The table below lists the surface energy, mean nearest-neighbour distance and band gap of 14 films with (11-20) faces, all calculated with r2SCAN in the unnamed plane-wave code.

```json
[
  {"crystal": "CsIBr2(11-20)", "crystal structure": "R-3m", "film": "9.6 Å", "surface energy (J/m²)": 0.09, "mean nearest-neighbour distance (Å)": 2.98, "band gap (eV)": 1.99},
  {"crystal": "Zn4HgTe2Se3(11-20)", "crystal structure": "R3m", "film": "4.2 Å", "surface energy (J/m²)": 0.20, "mean nearest-neighbour distance (Å)": 2.46, "band gap (eV)": 2.49},
  {"crystal": "MgZnSe2(11-20)", "crystal structure": "P3m1", "film": "10.4 Å", "surface energy (J/m²)": 0.42, "mean nearest-neighbour distance (Å)": 2.45, "band gap (eV)": 2.86},
  {"crystal": "Zn2SeS(11-20)", "crystal structure": "P3m1", "film": "5.8 Å", "surface energy (J/m²)": 0.45, "mean nearest-neighbour distance (Å)": 2.32, "band gap (eV)": 3.01},
  {"crystal": "Al4Sb3As(11-20)", "crystal structure": "R3m", "film": "4.3 Å", "surface energy (J/m²)": 0.53, "mean nearest-neighbour distance (Å)": 2.53, "band gap (eV)": 1.87},
  {"crystal": "KBiS2(11-20)", "crystal structure": "R-3m", "film": "6.1 Å", "surface energy (J/m²)": 0.58, "mean nearest-neighbour distance (Å)": 2.86, "band gap (eV)": 0.99},
  {"crystal": "CaCu2S2(11-20)", "crystal structure": "P-3m1", "film": "15.4 Å", "surface energy (J/m²)": 0.67, "mean nearest-neighbour distance (Å)": 2.41, "band gap (eV)": 1.57},
  {"crystal": "RhTe2(11-20)", "crystal structure": "CdI2 type", "film": "9.8 Å", "surface energy (J/m²)": 0.83, "mean nearest-neighbour distance (Å)": 2.57, "band gap (eV)": 0.00},
  {"crystal": "Al3Cu2(11-20)", "crystal structure": "P-3m1", "film": "6.1 Å", "surface energy (J/m²)": 1.12, "mean nearest-neighbour distance (Å)": 2.48, "band gap (eV)": 0.00},
  {"crystal": "LaY3O6(11-20)", "crystal structure": "P3m1", "film": "7.4 Å", "surface energy (J/m²)": 1.33, "mean nearest-neighbour distance (Å)": 2.20, "band gap (eV)": 3.28},
  {"crystal": "WO3(11-20)", "crystal structure": "P6/mmm", "film": "5.0 Å", "surface energy (J/m²)": 2.10, "mean nearest-neighbour distance (Å)": 1.81, "band gap (eV)": 0.00},
  {"crystal": "Ta2BP(11-20)", "crystal structure": "R-3m", "film": "8.3 Å", "surface energy (J/m²)": 2.61, "mean nearest-neighbour distance (Å)": 2.28, "band gap (eV)": 0.00},
  {"crystal": "NbN(11-20)", "crystal structure": "NiAs type", "film": "4.5 Å", "surface energy (J/m²)": 2.78, "mean nearest-neighbour distance (Å)": 2.03, "band gap (eV)": 0.00},
  {"crystal": "TaN(11-20)", "crystal structure": "WC type", "film": "5.9 Å", "surface energy (J/m²)": 3.39, "mean nearest-neighbour distance (Å)": 2.11, "band gap (eV)": 0.00}
]
```

The mean nearest-neighbour distance is largest for CsIBr2(11-20) and smallest for WO3(11-20), with values of 2.98 Å and 1.81 Å respectively. The surface energies and mean nearest-neighbour distances broadly run against each other: where the surface energy is higher, the mean nearest-neighbour distance is mostly smaller.

A case that does not fit is the comparison of KBiS2(11-20) (surface energy 0.58 J/m², mean nearest-neighbour distance 2.86 Å) with Zn4HgTe2Se3(11-20) (surface energy 0.20 J/m², mean nearest-neighbour distance 2.46 Å), where the higher surface energy is accompanied by a larger mean nearest-neighbour distance. A second departure is seen for RhTe2(11-20) relative to MgZnSe2(11-20): the surface energy of RhTe2(11-20) is higher, 0.83 J/m² versus 0.42 J/m², whereas its mean nearest-neighbour distance is larger, 2.57 Å versus 2.45 Å.